We used VASP with PBE to calculate the defect formation energy and gap between filled and empty levels of 8 point defects in crystals that contain aluminium. The table shows the values.

```
crystal,crystal structure,defect,defect formation energy (eV),gap between filled and empty levels (eV)
Al3AsP2,P3m1,"Cu interstitial, cell of 25 atoms",1.743,0.000
Al4GaP5,R3m,"P vacancy (site 2 of 5), cell of 29 atoms",3.496,0.000
Sc4AlN5,R-3m,"Li interstitial, cell of 41 atoms",1.957,0.000
AlInSbAs,Pmm2,"In-on-Al antisite, cell of 32 atoms",0.258,0.026
Al2In3As3P2,R3m,"Al-on-In antisite (next to 4 As), cell of 30 atoms",-0.668,0.401
Al2Ga3InN6,P3m1,"N interstitial, cell of 37 atoms",3.859,0.428
YAl2N3,P-3m1,"N-on-Al antisite, cell of 24 atoms",8.905,0.492
Al5GaP6,Cm,"Ga-on-Al antisite (site 1 of 5), cell of 36 atoms",0.439,1.813
```

Across the table, the defect formation energy does not predict the gap between filled and empty levels in any clear way. For the 3 crystals that contain gallium, the mean gap between filled and empty levels is 0.747 eV, against 0.184 eV for the rest.

All defects are neutral, and their energies refer to exchange of atoms with the pure elements.